For 10 crystals that contain magnesium, Quantum ESPRESSO 7.5 calculations at the TPSS level give the band gaps shown below. Structural relaxation used a different method, PBE. Mean atomic mass comes from the formula, not from the calculations.

\begin{tabular}{lrrr}
\hline
crystal & structure & band gap (eV) & mean atomic mass (u) \\
\hline
MgB2 & P6/mmm & 0.00 & 15 \\
MgSiN2 & P3m1 & 1.67 & 20 \\
MgO & rock salt & 4.78 & 20 \\
CaMgF4 & Cmmm & 7.22 & 23 \\
MgTiO3 & I4/mcm & 2.42 & 24 \\
MgZnO2 & P4/mmm & 1.69 & 30 \\
MgZn3O4 & Cm & 1.41 & 36 \\
MgNi3C & Pm-3m & 0.00 & 42 \\
MgHfO3 & C2/m & 3.98 & 50 \\
LiMg2Pt & Heusler & 0.00 & 63 \\
\hline
\end{tabular}

Sorting by mean atomic mass leaves the band gap without a clear pattern.